# Calculated formation energy, density and volume per atom for crystals that contain palladium

This table collects calculated formation energy, density and volume per atom for 8 crystals that contain palladium, obtained with PBE+D3(BJ) in GPAW.

```
crystal            formation energy (eV/atom)  density (g/cm³)  volume per atom (Å³)
NiPdTe4 (P2/m)                        -0.3091             8.24                  22.7
PdAs2 (I4/mmm)                        -0.0664             8.35                  17.0
PdTeSe (P3m1)                         -0.3349             8.13                  21.3
Ta2PdSe2S4 (C2/m)                     -0.8620             7.14                  19.5
Ta2PdBr3N3 (Cm)                       -0.5014             7.57                  18.3
Pd3P2S8 (P-3m1)                       -0.3651             3.65                  22.3
PdS2 (Pbca)                           -0.3699             5.18                  18.2
PdBi2 (I4/mmm)                        -0.2379            12.10                  24.0
```

The density of PdBi2, 12.10 g/cm³, is the highest value in the table, and that of Pd3P2S8, 3.65 g/cm³, is the lowest. Crystals with a higher formation energy mostly have a higher density as well.

An exception is Pd3P2S8, whose formation energy of -0.3651 eV/atom is higher than that of Ta2PdSe2S4 (-0.8620 eV/atom), while its density, 3.65 g/cm³, is lower than that of Ta2PdSe2S4, 7.14 g/cm³. Grouping the crystals shows that the 3 which contain sulfur reach a mean density of 5.32 g/cm³, against 8.88 g/cm³ for the others.